## Results for crystals of space group Cm: calculated lattice parameter c, formation energy, band gap and longitudinal speed of sound

Calculations with PBEsol in the unnamed plane-wave code provided the lattice parameter c, formation energy, band gap and longitudinal speed of sound of 7 crystals of space group Cm, which are presented in the following table.

| crystal | c (Å) | formation energy (eV/atom) | band gap (eV) | longitudinal speed of sound (km/s) |
|---|---|---|---|---|
| ThZrTiO6 | 7.1101 | -3.488 | 3.3 | 6.00 |
| AlGaInSb3 | 6.2574 | -0.098 | 0.3 | 4.03 |
| GaIn2AsP2 | 5.8139 | -0.246 | 0.4 | 4.80 |
| AlIn2AsP2 | 5.8027 | -0.306 | 0.9 | 5.06 |
| In2BAsP2 | 5.6405 | -0.022 | 0.0 | 5.18 |
| Li3AlGa2O6 | 5.4668 | -2.087 | 1.2 | 6.19 |
| Li3Al2GaO6 | 5.4366 | -2.294 | 1.5 | 6.72 |

Among the crystals in the table, Li3Al2GaO6 has the highest longitudinal speed of sound, at 6.72 km/s, and AlGaInSb3 has the lowest longitudinal speed of sound, at 4.03 km/s. On the whole, a higher longitudinal speed of sound is accompanied by a larger band gap. In2BAsP2 and GaIn2AsP2 go against this tendency. In2BAsP2 has the higher longitudinal speed of sound of the two (5.18 km/s against 4.80 km/s). Yet its band gap is smaller: 0.0 eV against 0.4 eV.